Listed below are 10 point defects in crystals that contain tin together with their distance to the site's neighbours and change in volume per atom. These quantities were computed at the r2SCAN level, and VASP 6.6.1 was used for all calculations.

```
crystal,crystal structure,defect,mean distance to neighbours (Å),change in volume (%)
Ca3SnO,Pm-3m,"Sb-doped, cell of 40 atoms",3.4375,-0.30
Mg4ZrSnO8,P2/m,25% Bi,2.6880,12.12
MgZnSn4O10,Amm2,10% N,2.2175,1.24
Sn2SeS3,Imm2,25% Al,2.4619,-5.09
Sn3Te2Se,P-3m1,"As-doped, cell of 24 atoms",2.9448,-1.31
SiGe5Sn4,R3m,6.67% N,2.2095,-3.10
Sn4PbSe5,I4/mmm,4% As,2.9282,-0.20
Sn2Pb3Se4S,Cm,16.7% In,2.9907,-2.19
CuAg2Sn,Pmmn,25% In,2.9040,-0.55
Si2Ge3SnN8,Pm,12.5% C,1.9596,1.81
```

The smallest distance to the site's neighbours is obtained for Si2Ge3SnN8 with 12.5% C, with 1.9596 Å, and the largest for Sb-doped Ca3SnO, with 3.4375 Å. The change in volume per atom does not vary in any systematic way with the distance to the site's neighbours for these crystals.